Band gap and minimum optical phonon frequency of crystals that contain hafnium

Values of band gap and minimum optical phonon frequency for 7 crystals that contain hafnium follow. They were calculated with r2SCAN in the unnamed code.

\begin{tabular}{lrrr}
\hline
crystal & structure & band gap (eV) & min. optical phonon at Γ (cm⁻¹) \\
\hline
Zr3HfO8 & P-42m & 4.719 & 84.5 \\
SrHf2PbO6 & P4mm & 3.673 & -78.1 \\
HfSnO4 & P2\_1/c & 3.328 & 90.8 \\
HfSiGe2O8 & Pmmm & 2.221 & 85.7 \\
HfZnCu2Se4 & I-42m & 1.184 & 51.5 \\
Hf2TiC3 & P-3m1 & 0.000 & 120.5 \\
Hf2Ni & I4/mcm & 0.000 & 92.4 \\
\hline
\end{tabular}

The highest minimum optical phonon frequency belongs to Hf2TiC3, at 120.5 cm⁻¹. The lowest minimum optical phonon frequency belongs to SrHf2PbO6, at -78.1 cm⁻¹. As the band gap rises, the minimum optical phonon frequency mostly falls. Compared with HfZnCu2Se4, HfSnO4 has the larger band gap (3.328 eV against 1.184 eV), yet its minimum optical phonon frequency of 90.8 cm⁻¹ is higher than the 51.5 cm⁻¹ of HfZnCu2Se4. A negative phonon frequency in the table marks an imaginary mode, which means that the structure is not stable as given.